# Computed elastic constant C12, maximum zone-centre phonon frequency without LO shift and heat capacity at 300 K of some crystals of four elements

The table collects calculated elastic constant C12, maximum zone-centre phonon frequency without LO shift and heat capacity at 300 K for 12 crystals of four elements. The method was PBEsol, and the program VASP.

```json
[
  {"crystal": "MgZn2Se2S (I-4m2)", "C12 (GPa)": 31, "max. phonon at Γ, no LO shift (cm⁻¹)": 339.48, "isobaric heat capacity at 300 K (J/(K·mol of atoms))": 23.2},
  {"crystal": "LiZnPtSn (F-43m)", "C12 (GPa)": 103, "max. phonon at Γ, no LO shift (cm⁻¹)": 329.26, "isobaric heat capacity at 300 K (J/(K·mol of atoms))": 24.1},
  {"crystal": "MgCuPdSn (F-43m)", "C12 (GPa)": 104, "max. phonon at Γ, no LO shift (cm⁻¹)": 244.91, "isobaric heat capacity at 300 K (J/(K·mol of atoms))": 25.4},
  {"crystal": "MgZn2TeS2 (P3m1)", "C12 (GPa)": 43, "max. phonon at Γ, no LO shift (cm⁻¹)": 339.70, "isobaric heat capacity at 300 K (J/(K·mol of atoms))": 23.1},
  {"crystal": "TiAlAgIr (F-43m)", "C12 (GPa)": 175, "max. phonon at Γ, no LO shift (cm⁻¹)": 276.94, "isobaric heat capacity at 300 K (J/(K·mol of atoms))": 24.3},
  {"crystal": "Al2GaSb2P (P3m1)", "C12 (GPa)": 38, "max. phonon at Γ, no LO shift (cm⁻¹)": 409.68, "isobaric heat capacity at 300 K (J/(K·mol of atoms))": 22.7},
  {"crystal": "TiNiRuSi2 (I-4m2)", "C12 (GPa)": 154, "max. phonon at Γ, no LO shift (cm⁻¹)": 563.64, "isobaric heat capacity at 300 K (J/(K·mol of atoms))": 22.3},
  {"crystal": "In4SbAs2P (P-42m)", "C12 (GPa)": 43, "max. phonon at Γ, no LO shift (cm⁻¹)": 284.30, "isobaric heat capacity at 300 K (J/(K·mol of atoms))": 23.7},
  {"crystal": "CaZnSbF (P4/nmm)", "C12 (GPa)": 22, "max. phonon at Γ, no LO shift (cm⁻¹)": 267.61, "isobaric heat capacity at 300 K (J/(K·mol of atoms))": 24.3},
  {"crystal": "ZnCu2GeS4 (I-42m)", "C12 (GPa)": 71, "max. phonon at Γ, no LO shift (cm⁻¹)": 367.05, "isobaric heat capacity at 300 K (J/(K·mol of atoms))": 22.6},
  {"crystal": "ZnCd2HgSe4 (P-4m2)", "C12 (GPa)": 33, "max. phonon at Γ, no LO shift (cm⁻¹)": 204.10, "isobaric heat capacity at 300 K (J/(K·mol of atoms))": 24.1},
  {"crystal": "Al3NiPtRh (P4mm)", "C12 (GPa)": 156, "max. phonon at Γ, no LO shift (cm⁻¹)": 374.24, "isobaric heat capacity at 300 K (J/(K·mol of atoms))": 23.4}
]
```

The highest heat capacity at 300 K in the table belongs to MgCuPdSn, at 25.4 J/(K·mol of atoms), and the lowest to TiNiRuSi2, at 22.3 J/(K·mol of atoms). By and large, the maximum zone-centre phonon frequency without LO shift falls as the heat capacity at 300 K rises in this table, so that a higher heat capacity at 300 K usually means a lower maximum zone-centre phonon frequency without LO shift. An exception is TiAlAgIr: its heat capacity at 300 K is higher than that of ZnCd2HgSe4 (24.3 J/(K·mol of atoms) against 24.1 J/(K·mol of atoms)), yet its maximum zone-centre phonon frequency without LO shift is higher (276.94 cm⁻¹ against 204.10 cm⁻¹). Al3NiPtRh and MgZn2TeS2 also run against the tendency. Although the heat capacity at 300 K of Al3NiPtRh is higher (23.4 J/(K·mol of atoms), compared with 23.1 J/(K·mol of atoms) for MgZn2TeS2), its maximum zone-centre phonon frequency without LO shift is higher, at 374.24 cm⁻¹ as opposed to 339.70 cm⁻¹. Among the crystals listed, 3 contain sulfur. Their heat capacity at 300 K averages 23.0 J/(K·mol of atoms), compared with 23.8 J/(K·mol of atoms) for the others.